Below are 17 crystals that contain copper. Their mean nearest-neighbour distance and density of states near the Fermi level come from PBE calculations run in VASP.

| crystal | mean nearest-neighbour distance (Å) | DOS within 0.2 eV of the Fermi level (states/eV per atom) |
|---|---|---|
| NaCoCuS2 (P3m1) | 2.4161 | 0.690 |
| Ni2Cu5 (R-3m) | 2.5267 | 0.576 |
| V2CuAuTe4 (P-6m2) | 2.5834 | 0.903 |
| RbTaCuN2 (P-4m2) | 2.2751 | 0.609 |
| CuPbSO (Pmmm) | 2.3119 | 0.385 |
| Zn3Cu (P6_3/mmc) | 2.6418 | 0.216 |
| TiNbAl3Cu3 (P-4m2) | 2.7069 | 0.978 |
| In3Cu2Ag2Sn (Pmm2) | 2.7696 | 0.325 |
| ZrHfAlCu (F-43m) | 2.8801 | 1.679 |
| Ni2Cu3 (Immm) | 2.4908 | 0.906 |
| Cu3Au7 (C2) | 2.7229 | 0.316 |
| TiCuRuW (P4mm) | 2.6089 | 0.482 |
| NiCu2Ag (R3m) | 2.5576 | 0.571 |
| Mg2CuGeO4 (Cm) | 2.0286 | 0.338 |
| GaCu3 (Cu3Au type) | 2.6195 | 0.302 |
| CoCu (NiAs type) | 2.4942 | 1.004 |
| CdCuPb2O4 (P4/mmm) | 2.1313 | 0.106 |

Of the crystals in the table, ZrHfAlCu has the largest mean nearest-neighbour distance, 2.8801 Å, and Mg2CuGeO4 the smallest, 2.0286 Å. There is no clear connection here between the density of states near the Fermi level and the mean nearest-neighbour distance.